## Volume per atom and density of crystals of space group P4mm

Below are the volume per atom and density of 8 crystals of space group P4mm. They were calculated with the unnamed plane-wave code, using PBE. The mean atomic mass was not a result of the calculations. It followed directly from the formula.

| crystal | volume per atom (Å³) | mean atomic mass (u) | density (g/cm³) |
|---|---|---|---|
| Ti2C5 | 12.71 | 22 | 2.9 |
| CsI | 50.78 | 130 | 4.2 |
| Mg3BiSb | 29.65 | 81 | 4.5 |
| GeSn3O4 | 17.97 | 62 | 5.7 |
| Zn2CdO3 | 15.10 | 49 | 5.3 |
| Ga2Sn2O3 | 19.96 | 61 | 5.0 |
| GaN | 14.94 | 42 | 4.7 |
| Cd3SnO | 20.90 | 94 | 7.5 |

Crystals with a larger volume per atom mostly had a higher mean atomic mass as well. Mg3BiSb and Cd3SnO did not follow this tendency. Mg3BiSb had the larger volume per atom of the two (29.65 Å³ against 20.90 Å³), but its mean atomic mass of 81 u was lower than the 94 u of Cd3SnO. At 50.78 Å³, CsI showed the largest volume per atom of the table. Ti2C5 showed the smallest volume per atom, at 12.71 Å³.

With PBE, calculated volumes usually came out slightly too large, and densities correspondingly slightly too low.